### Point defects in crystals that contain tungsten: defect formation energy and gap between filled and empty levels

For 10 point defects in crystals that contain tungsten, I calculated the defect formation energy and gap between filled and empty levels with PBEsol, using the unnamed code. The values are collected below.

| crystal | crystal structure | defect | defect formation energy (eV) | gap between filled and empty levels (eV) |
|---|---|---|---|---|
| WSi2 | P6_222 | W vacancy, cell of 26 atoms | 2.2 | 0.000 |
| WO3 | P4/ncc | H interstitial, cell of 33 atoms | -0.6 | 0.000 |
| Na2WO4 | spinel | Na-on-W antisite, cell of 56 atoms | 15.8 | 0.000 |
| WMoO6 | Pc | O vacancy (site 1 of 6), cell of 31 atoms | 3.8 | 0.000 |
| ZnWO4 | P2/c | W interstitial, cell of 25 atoms | 3.6 | 0.023 |
| W2MoS6 | – | Mo-on-S antisite (next to 2 Mo and 1 W), sheet, cell of 27 atoms | 5.8 | 0.270 |
| WMoS4 | – | S-on-W antisite, sheet, cell of 36 atoms | 6.0 | 0.442 |
| WTe2 | – | Te vacancy, sheet, cell of 35 atoms | 2.4 | 1.012 |
| WMo2S6 | – | S vacancy, sheet, cell of 35 atoms | 3.0 | 1.188 |
| K2WO4 | C2/m | O vacancy (site 1 of 3), cell of 27 atoms | 4.9 | 2.456 |

In this set of crystals, the defect formation energy and the gap between filled and empty levels do not appear to be related in any clear way. All defects considered are neutral. Their energies are given for atoms exchanged with the pure elements.